## Comparison of point defects in crystals that contain bismuth by defect formation energy and maximum gap near the Fermi level

The defect formation energy and maximum gap near the Fermi level of 18 point defects in crystals that contain bismuth follow, all computed in GPAW with PBEsol.

```
crystal      crystal structure                                                                         defect  defect formation energy (eV)  max. gap near the Fermi level (eV)
NaTi2BiO6                 P4mm                                      O vacancy (4-fold site), cell of 29 atoms                           4.2                               1.345
NaBiSeS                    R3m                                                   Bi vacancy, cell of 27 atoms                           4.2                               1.627
AlFeBi2O6                   R3                                     Bi vacancy (site 2 of 2), cell of 39 atoms                           3.2                               0.385
YNiBi             half-Heusler                                             Bi-on-Y antisite, cell of 24 atoms                           2.9                               0.208
PbBi2Se4                     –                                            Bi vacancy, sheet, cell of 27 atoms                           2.6                               0.850
ScGeBiTe4                    –                    Te vacancy (next to 3 Ge and 3 Sc), sheet, cell of 27 atoms                           2.5                               0.670
SrBi2Te4                     –                                            Bi vacancy, sheet, cell of 27 atoms                           2.3                               0.959
CoSnBi2O6                   R3                                     Bi vacancy (site 2 of 2), cell of 29 atoms                           2.0                               0.310
CdBiBrO2                P2_1/m                                              Cd interstitial, cell of 31 atoms                           1.9                               1.095
TlBiS2                    R-3m                                                    S vacancy, cell of 27 atoms                           1.8                               0.554
InBiSe3                      –                    Se vacancy (next to 2 Bi and 1 In), sheet, cell of 19 atoms                           1.5                               0.312
AgBiSe2                   R-3m                                            Ag-on-Bi antisite, cell of 28 atoms                           1.2                               0.424
BiSb3Te3Se3                  –             Se-on-Sb antisite (next to 1 Se and 5 Te), sheet, cell of 20 atoms                           1.2                               0.270
BiSb3Te6                     –                       Sb-on-Te antisite (site 4 of 6), sheet, cell of 20 atoms                           1.0                               0.525
Li6BiSb                   R-3m  Bi-on-Sb antisite, −0.5% biaxial strain in the (0001) plane, cell of 32 atoms                           0.4                               0.422
Bi3SbTe4SeS                  –             Sb-on-Bi antisite (next to 1 Se and 5 Te), sheet, cell of 20 atoms                           0.2                               0.751
InBi2SbTe6                   –                       Sb-on-Bi antisite (site 1 of 2), sheet, cell of 20 atoms                           0.2                               0.303
ScAlBi2O6                   R3                              Al-on-Bi antisite (site 2 of 2), cell of 30 atoms                          -2.4                               2.670
```

Knowing the defect formation energy of a crystal here says little about its maximum gap near the Fermi level.